## Band gaps of crystals that contain germanium, a worked exercise

The band gaps of 8 crystals that contain germanium appear in the table that follows. They come from calculations with HSE06, carried out in VASP. The crystal structures had been relaxed beforehand with PBE. Unlike the other columns, the mean atomic mass needs no calculation beyond the formula itself.

```
crystal,structure,band gap (eV),mean atomic mass (u)
Si5Ge6Sn,P3m1,0.3,57.91
GeSnTe2,Pm,0.3,111.63
GeC2O6,C222,6.1,21.41
Ge3Sn2Te5,C2/m,0.4,109.33
Si5Ge3,Cmm2,1.0,44.79
HfGeO4,P-4m2,2.5,52.52
Si2GePbO8,Pm,2.2,38.67
GeTe,R3m,0.8,100.11
```

Crystals with a higher mean atomic mass tend, on the whole, to have a smaller band gap. Compare Ge3Sn2Te5 with Si5Ge6Sn: Ge3Sn2Te5 has the higher mean atomic mass, 109.33 u as against 57.91 u, and yet its band gap (0.4 eV) is larger than that of Si5Ge6Sn (0.3 eV). If we group together the 3 crystals that contain oxygen, their band gaps average 3.6 eV. The other crystals average 0.6 eV.